## Volume per atom and density of crystals of space group Pm

For 9 crystals of space group Pm I have computed the volume per atom and density with vdW-DF-cx, using SIESTA 5.4.2. The results are collected in the table below. Note that only the mean atomic mass is not calculated here: it is determined by the formula.

| crystal | volume per atom (Å³) | density (g/cm³) | mean atomic mass (u) |
|---|---|---|---|
| Zr2HfTi3H6 | 11.25 | 6.28 | 43 |
| CoNi2Si2Ge | 11.94 | 7.07 | 51 |
| Ni4SiGe3 | 13.15 | 7.59 | 60 |
| Ni2PtSi2Ge | 13.19 | 9.26 | 74 |
| Hf3TaSi3Ge | 16.80 | 10.79 | 109 |
| Be2Si2AsP3 | 17.31 | 2.90 | 30 |
| Re4Te3S5 | 20.23 | 8.81 | 107 |
| Mg4Se3S | 26.05 | 2.92 | 46 |
| Ge5Sn3 | 28.21 | 5.29 | 90 |

- The highest density in the table belongs to Hf3TaSi3Ge and the lowest to Be2Si2AsP3.
- On the whole, crystals with a higher mean atomic mass also have a higher density, although the rule is not without exceptions.
- Consider Ge5Sn3 and CoNi2Si2Ge. The mean atomic mass is 90 u for Ge5Sn3 and 51 u for CoNi2Si2Ge, so Ge5Sn3 has the higher mean atomic mass. Its density, however, is lower: 5.29 g/cm³, as against 7.07 g/cm³.
- I attribute the lower density of Ge5Sn3 to the room its atoms take up alone: 28.21 Å³ per atom, against 11.94 Å³ in CoNi2Si2Ge. This outweighs the greater mean atomic mass of Ge5Sn3.
- The mean density is 8.00 g/cm³ for the 5 crystals that contain germanium and 5.23 g/cm³ for all the others.